We calculated the density and lattice parameter a of 6 crystals of space group P-43m. The method was CHGNet 0.3.0, and the program was the chgnet package. The results fill the table below. The mean atomic mass is bookkeeping. It follows from the formula of each crystal.

| crystal | density (g/cm³) | mean atomic mass (u) | a (Å) |
|---|---|---|---|
| GaIn3Bi4 | 6.75 | 156 | 6.751 |
| Ge5Sn3 | 5.21 | 90 | 6.122 |
| LiAg3Cl4 | 3.76 | 59 | 5.931 |
| GaAl3As4 | 3.96 | 56 | 5.739 |
| SiGe3C4 | 5.20 | 37 | 4.544 |
| Al3GaP4 | 2.72 | 34 | 5.512 |

In most cases, the crystal with the higher density also has the higher mean atomic mass. Not every crystal fits. SiGe3C4 has a higher density than LiAg3Cl4, 5.20 g/cm³ against 3.76 g/cm³. Yet its mean atomic mass is lower, 37 u against 59 u. More room per atom explains the result. At 26.1 Å³, the atoms of LiAg3Cl4 have more space than those of SiGe3C4, at 11.7 Å³. This outweighs their greater mass and makes LiAg3Cl4 the less dense crystal. GaIn3Bi4 has the highest density in the table, at 6.75 g/cm³. Al3GaP4 has the lowest, at 2.72 g/cm³.